For 14 point defects in crystals that contain lithium, the maximum shift of a host atom, outward shift of the neighbours and maximum gap near the Fermi level were calculated with PBEsol using Quantum ESPRESSO, and the results are collected in the table below.

| crystal | crystal structure | defect | max. shift of a host atom (Å) | mean outward shift of neighbours (Å) | max. gap near the Fermi level (eV) |
|---|---|---|---|---|---|
| CaLiN | Pnma | Ca vacancy, cell of 23 atoms | 2.13 | -0.367 | 1.4 |
| LiNbO3 | R-3 | Nb-on-Li antisite, cell of 40 atoms | 0.23 | -0.089 | 2.8 |
| Li2TiO3 | Immm | Ti-on-Li antisite, cell of 30 atoms | 0.15 | -0.070 | 2.3 |
| LiMgBi | half-Heusler | Li-on-Mg antisite, cell of 24 atoms | 0.05 | -0.043 | 0.5 |
| LiTaO3 | R3c | Ta-on-Li antisite, cell of 40 atoms | 0.18 | 0.009 | 2.7 |
| Cs2LiIrC6N6 | Fm-3m | Cs vacancy, cell of 31 atoms | 0.10 | 0.031 | 5.5 |
| LiF | rock salt | F vacancy, cell of 31 atoms | 0.04 | 0.039 | 5.9 |
| NaLiTaNbO6 | C2 | O vacancy (site 2 of 3), cell of 29 atoms | 0.20 | 0.044 | 2.7 |
| Li3N | P6/mmm | Li vacancy (2-fold site), cell of 31 atoms | 0.05 | 0.054 | 1.0 |
| Li4CrMoO8 | Amm2 | Li vacancy (site 2 of 3), cell of 27 atoms | 0.10 | 0.065 | 2.7 |
| Li2O | antifluorite | O vacancy, cell of 47 atoms | 0.08 | 0.079 | 2.6 |
| NaLi3H8N4 | I-4 | Li vacancy (4-fold site), cell of 31 atoms | 0.44 | 0.116 | 2.5 |
| LiZnPS4 | I-4 | Zn-on-P antisite, cell of 35 atoms | 0.28 | 0.181 | 2.3 |
| Li4AgF5 | C2/m | Li vacancy (6-fold site), cell of 29 atoms | 0.51 | 0.214 | 3.0 |

In terms of outward shift of the neighbours, the extremes are the Li vacancy in Li4AgF5 (0.214 Å) and the Ca vacancy in CaLiN (-0.367 Å). Within this set, knowing the maximum gap near the Fermi level of a crystal says little about its outward shift of the neighbours.